## The substitution energy and maximum gap near the Fermi level of zinc-doped crystals

The following table gives calculated values for 12 zinc-doped crystals: the substitution energy and maximum gap near the Fermi level, obtained with PBEsol in SIESTA 5.4.2.

<table>
<tr><th>crystal</th><th>crystal structure</th><th>defect</th><th>substitution energy (eV)</th><th>max. gap near the Fermi level (eV)</th></tr>
<tr><td>Hg6Si2O7</td><td>C2/m</td><td>Zn-doped, cell of 30 atoms</td><td>-0.52</td><td>1.38</td></tr>
<tr><td>Cu3AgI4</td><td>P-43m</td><td>Zn-doped, cell of 32 atoms</td><td>1.21</td><td>1.06</td></tr>
<tr><td>Al2GaInN4</td><td>P-42m</td><td>Zn-doped, +1% biaxial strain in the (001) plane, cell of 32 atoms</td><td>2.30</td><td>1.88</td></tr>
<tr><td>AlInO3</td><td>R3c</td><td>Zn-doped, cell of 40 atoms</td><td>2.03</td><td>2.53</td></tr>
<tr><td>GaIn3O6</td><td>R3</td><td>Zn-doped, cell of 40 atoms</td><td>2.34</td><td>1.28</td></tr>
<tr><td>AlGaAg2O4</td><td>P-3m1</td><td>Zn-doped, cell of 32 atoms</td><td>5.03</td><td>0.88</td></tr>
<tr><td>Al7Te10</td><td>R32</td><td>Zn-doped, cell of 34 atoms</td><td>0.77</td><td>1.52</td></tr>
<tr><td>Al2GaInO6</td><td>R3</td><td>Zn-doped, cell of 40 atoms</td><td>2.73</td><td>2.92</td></tr>
<tr><td>K2NaAlF6</td><td>Fm-3m</td><td>Zn-doped, cell of 40 atoms</td><td>7.84</td><td>6.53</td></tr>
<tr><td>LiHS</td><td>Ama2</td><td>Zn-doped, cell of 48 atoms</td><td>3.03</td><td>3.08</td></tr>
<tr><td>ScGa2InO6</td><td>P-3m1</td><td>Zn-doped, cell of 30 atoms</td><td>2.51</td><td>2.00</td></tr>
<tr><td>Cs2CdSe2O6</td><td>R-3m</td><td>Zn-doped, cell of 44 atoms</td><td>-0.22</td><td>3.67</td></tr>
</table>

Sorting the crystals by maximum gap near the Fermi level leaves the substitution energy without any clear order, so the two appear unrelated in this set. The substitution energy ranges from -0.52 eV for Zn-doped Hg6Si2O7 to 7.84 eV for Zn-doped K2NaAlF6. Averaged over the 6 crystals that contain aluminium, the substitution energy comes to 3.45 eV, compared with 1.39 eV for the rest. Defect energies here are for neutral defects, with atoms exchanged with the pure elements.